### Calculated values for point defects in crystals that contain germanium: maximum gap near the Fermi level and maximum atomic spin moment

Each of the 14 point defects in crystals that contain germanium in the table has been treated with PBEsol in GPAW, and the maximum gap near the Fermi level and maximum atomic spin moment given there are the results of these calculations. The crystal structures had been relaxed beforehand with PBE.

```json
[
  {"crystal": "Mg2SiGeO6", "crystal structure": "R3", "defect": "Mg-on-Ge antisite, cell of 40 atoms", "max. gap near the Fermi level (eV)": 4.279, "max. spin moment of an atom (μB)": 0.110},
  {"crystal": "Si2GeO6", "crystal structure": "C2", "defect": "In-doped, cell of 36 atoms", "max. gap near the Fermi level (eV)": 4.043, "max. spin moment of an atom (μB)": 0.089},
  {"crystal": "Mg2GeO4", "crystal structure": "P-3m1", "defect": "Mg vacancy (site 2 of 2), cell of 27 atoms", "max. gap near the Fermi level (eV)": 2.958, "max. spin moment of an atom (μB)": 0.199},
  {"crystal": "HfGeO4", "crystal structure": "I4_1/a", "defect": "Nb-doped, cell of 24 atoms", "max. gap near the Fermi level (eV)": 2.810, "max. spin moment of an atom (μB)": 0.716},
  {"crystal": "Hf2SiGeO8", "crystal structure": "I-4", "defect": "12.5% N", "max. gap near the Fermi level (eV)": 2.753, "max. spin moment of an atom (μB)": 0.277},
  {"crystal": "NaLiSi2Ge2N6", "crystal structure": "Cm", "defect": "16.7% C", "max. gap near the Fermi level (eV)": 2.405, "max. spin moment of an atom (μB)": 0.235},
  {"crystal": "Si3Ge3N8", "crystal structure": "R3", "defect": "Ge vacancy, cell of 27 atoms", "max. gap near the Fermi level (eV)": 2.196, "max. spin moment of an atom (μB)": 0.271},
  {"crystal": "Zr3GeO8", "crystal structure": "I-42m", "defect": "8.33% V", "max. gap near the Fermi level (eV)": 2.016, "max. spin moment of an atom (μB)": 0.913},
  {"crystal": "SiGeO4", "crystal structure": "Cmmm", "defect": "N-doped, cell of 24 atoms", "max. gap near the Fermi level (eV)": 1.702, "max. spin moment of an atom (μB)": 0.288},
  {"crystal": "Si2GeN4", "crystal structure": "Cc", "defect": "Sb-doped, cell of 28 atoms", "max. gap near the Fermi level (eV)": 1.356, "max. spin moment of an atom (μB)": 0.161},
  {"crystal": "GeC", "crystal structure": "wurtzite", "defect": "Co-doped, cell of 48 atoms", "max. gap near the Fermi level (eV)": 1.042, "max. spin moment of an atom (μB)": 0.646},
  {"crystal": "Si5GeN8", "crystal structure": "Pm", "defect": "Se-doped, cell of 28 atoms", "max. gap near the Fermi level (eV)": 1.038, "max. spin moment of an atom (μB)": 0.120},
  {"crystal": "Ge3N4", "crystal structure": "I-43d", "defect": "6.25% C", "max. gap near the Fermi level (eV)": 0.678, "max. spin moment of an atom (μB)": 0.240},
  {"crystal": "GeSnO4", "crystal structure": "I4_1/a", "defect": "25% In", "max. gap near the Fermi level (eV)": 0.649, "max. spin moment of an atom (μB)": 0.087}
]
```

Ordering the crystals by maximum atomic spin moment does not bring any clear order into their values of maximum gap near the Fermi level. Of the crystals listed, the Mg-on-Ge antisite in Mg2SiGeO6 has the largest maximum gap near the Fermi level, at 4.279 eV, and GeSnO4 with 25% In the smallest, at 0.649 eV. A mean maximum gap near the Fermi level of 2.651 eV holds for the 8 crystals that contain oxygen, and one of 1.453 eV for all other entries.